Table of bulk modulus, Debye temperature and density: crystals that contain nitrogen

This table holds the bulk modulus, Debye temperature and density of 9 crystals that contain nitrogen, calculated with MACE-MPA-0 in MACE 0.3.16.

| crystal | structure | bulk modulus (GPa) | elastic Debye temperature (K) | density (g/cm³) |
|---|---|---|---|---|
| Ta5Nb5N12 | P321 | 283.78 | 589.19 | 10.287 |
| Zr2TaNbN4 | P-6m2 | 301.09 | 599.20 | 9.340 |
| ScAl2GaN4 | P3m1 | 161.98 | 623.80 | 3.952 |
| ZrTaNb2N4 | P3m1 | 325.80 | 626.04 | 9.600 |
| ZrHfNb2N4 | Pmm2 | 309.43 | 613.36 | 9.358 |
| In6Sb5N | P31m | 48.00 | 194.41 | 5.775 |
| Hf2W3N5 | I4/mmm | 296.99 | 351.08 | 14.589 |
| Nb6CN2 | P-3m1 | 241.12 | 433.97 | 8.001 |
| ZrTiCrN3 | Imm2 | 222.71 | 589.35 | 6.330 |

Of all entries, ZrTaNb2N4 comes out with the highest bulk modulus (325.80 GPa). The lowest bulk modulus is that of In6Sb5N, at 48.00 GPa. As a rule in this table, a higher density goes together with a higher bulk modulus. I note Ta5Nb5N12 against Zr2TaNbN4 as an exception: the density is 10.287 g/cm³ vs. 9.340 g/cm³, so the density of Ta5Nb5N12 is higher, while its bulk modulus, 283.78 GPa, is lower than the 301.09 GPa I get for Zr2TaNbN4. Taking only the 5 crystals that contain niobium, I get a mean bulk modulus of 292.24 GPa, against 182.42 GPa for all other entries.

Some of these crystals exist only on paper, and calculations of this kind cannot show which of them can be made.